Computed mean nearest-neighbour distance, density of states near the Fermi level and density for crystals of two elements

The table lists the mean nearest-neighbour distance, density of states near the Fermi level and density of 9 crystals of two elements, calculated with TPSS in VASP 6.6.1.

<table>
<tr><th>crystal</th><th>structure</th><th>mean nearest-neighbour distance (Å)</th><th>DOS within 0.2 eV of the Fermi level (states/eV per atom)</th><th>density (g/cm³)</th></tr>
<tr><td>CoS</td><td>NiAs type</td><td>2.31</td><td>0.75</td><td>6.099</td></tr>
<tr><td>AlSb</td><td>rock salt</td><td>2.86</td><td>0.57</td><td>5.261</td></tr>
<tr><td>Ge3C</td><td>P-3m1</td><td>2.12</td><td>0.13</td><td>5.250</td></tr>
<tr><td>Ti3Sn</td><td>P6_3/mmc</td><td>2.90</td><td>1.04</td><td>6.184</td></tr>
<tr><td>PtPb</td><td>P6/mmm</td><td>2.90</td><td>0.76</td><td>14.130</td></tr>
<tr><td>TiN</td><td>zinc blende</td><td>1.99</td><td>0.43</td><td>4.228</td></tr>
<tr><td>V2C</td><td>CdI2 type</td><td>2.02</td><td>0.48</td><td>5.860</td></tr>
<tr><td>LaGa2</td><td>P6/mmm</td><td>2.76</td><td>0.53</td><td>6.552</td></tr>
<tr><td>LaSi2</td><td>I4_1/amd</td><td>2.61</td><td>0.52</td><td>5.035</td></tr>
</table>

Across the table, a larger mean nearest-neighbour distance and a higher density of states near the Fermi level generally occur together. The trend does not hold for LaGa2 and CoS, among others: LaGa2 has the larger mean nearest-neighbour distance of the two (2.76 Å against 2.31 Å) but a lower density of states near the Fermi level (0.53 states/eV per atom against 0.75 states/eV per atom).